### Calculated density, maximum zone-centre phonon frequency without LO shift and lattice parameter a across crystals with the zinc-blende structure

For 8 crystals with the zinc-blende structure, the density, maximum zone-centre phonon frequency without LO shift and lattice parameter a listed here were calculated with PBE+D3, using CP2K 2026.2.

```
crystal  density (g/cm³)  max. phonon at Γ, no LO shift (cm⁻¹)  a (Å)
CdTe               5.692                                   145  6.543
ZnTe               5.550                                   180  6.135
InAs               5.409                                   205  6.153
ZnSe               5.242                                   211  5.677
CdS                4.729                                   233  5.876
ZnS                4.125                                   277  5.393
ZnO                5.511                                   368  4.612
GaN                5.934                                   530  4.542
```

No clear connection between the maximum zone-centre phonon frequency without LO shift and the density appears in these data. Across the table, the density is highest for GaN (5.934 g/cm³) and lowest for ZnS (4.125 g/cm³).